17 crystals of space group C2/m with their formation energies, calculated with PBE in GPAW. The mean atomic mass is not calculated but taken from the formula.

| crystal | mean atomic mass (u) | formation energy (eV/atom) |
|---|---|---|
| Ge3SnC4 | 48 | 0.60 |
| Al5In | 42 | 0.11 |
| Ni2Cu3 | 62 | 0.03 |
| TiW2 | 139 | −0.06 |
| TiAl5 | 30 | −0.17 |
| V2CoNiSi8 | 37 | −0.24 |
| PdPtTe2 | 139 | −0.31 |
| MgAu2SnSe4 | 107 | −0.35 |
| Mo3Si4Ge2 | 61 | −0.36 |
| Mg2TiB6 | 18 | −0.39 |
| CaHfRu4Ge4 | 91 | −0.41 |
| Na2TaNbAs4 | 77 | −0.42 |
| CoMo2S4 | 54 | −0.64 |
| TiW2SnS8 | 66 | −0.66 |
| Ba2BiSbS6 | 80 | −0.93 |
| ZrTi5N6 | 35 | −1.68 |
| Mg5CdO6 | 27 | −2.36 |

The highest formation energy belongs to Ge3SnC4 at 0.60 eV/atom, the lowest formation energy to Mg5CdO6 at −2.36 eV/atom. Mean atomic mass shows no clear dependence on formation energy among these crystals. Averaged over the 3 crystals that contain magnesium, formation energy is −1.03 eV/atom. The remaining crystals average −0.37 eV/atom.

The calculations leave open whether every crystal here can be made. Some are known only on paper.